Calculated formation energy, mean nearest-neighbour distance and density of crystals of space group Pmn2_1

The formation energy, mean nearest-neighbour distance and density of 19 crystals of space group Pmn2_1 were calculated with PET-OMat-S in UPET 0.3.1 and are listed below. The mean atomic mass is not a calculated result. It follows from the formula.

| crystal | mean atomic mass (u) | formation energy (eV/atom) | mean nearest-neighbour distance (Å) | density (g/cm³) |
|---|---|---|---|---|
| InCoAgSb | 100.8 | 0.09 | 2.63 | 8.27 |
| ZnGa4Au | 90.2 | -0.07 | 2.69 | 8.14 |
| FeNiB2 | 34.0 | -0.30 | 1.97 | 7.13 |
| NiRuSi2 | 54.0 | -0.55 | 2.36 | 6.91 |
| NiAuGe2 | 100.2 | -0.05 | 2.50 | 9.71 |
| VWC | 82.3 | -0.34 | 2.05 | 11.60 |
| PdPtGe2 | 111.7 | -0.47 | 2.51 | 11.06 |
| ZrTiSi2 | 48.8 | -0.84 | 2.54 | 4.95 |
| Cd2TeSe | 107.8 | -0.53 | 2.73 | 5.43 |
| AgAuPdSn | 132.5 | -0.22 | 2.90 | 12.05 |
| MgZnSe2 | 61.9 | -0.97 | 2.51 | 4.07 |
| Co2SiGe | 54.6 | -0.35 | 2.31 | 7.26 |
| Mg2Cu2SnSb | 69.4 | -0.22 | 2.69 | 5.73 |
| Zn3WN4 | 54.5 | -0.30 | 1.95 | 7.18 |
| MnFeP2 | 43.2 | -0.63 | 2.25 | 6.26 |
| Co2NiCuPt2 | 105.0 | -0.06 | 2.57 | 13.65 |
| NiPt2Ge | 130.4 | -0.20 | 2.51 | 14.22 |
| PtRu | 148.1 | 0.04 | 2.66 | 16.70 |
| AlNiPdBi | 100.3 | -0.33 | 2.59 | 9.54 |

In most cases, the crystal with the higher density also has the higher mean atomic mass. This does not hold for FeNiB2 and MgZnSe2. The density of FeNiB2, 7.13 g/cm³, exceeds the 4.07 g/cm³ of MgZnSe2, but the mean atomic mass of FeNiB2 is lower: 34.0 u against 61.9 u. MgZnSe2 has the heavier atoms but is still the less dense of the two. The reason is that its atoms take up more room: 25.274 Å³ per atom against 7.929 Å³ for FeNiB2. Density is the mean atomic mass divided by the volume per atom, so the larger volume outweighs the heavier atoms. Mean density: 13.91 g/cm³ for the 4 crystals that contain platinum, 7.62 g/cm³ for the rest. The density is highest for PtRu (16.70 g/cm³) and lowest for MgZnSe2 (4.07 g/cm³).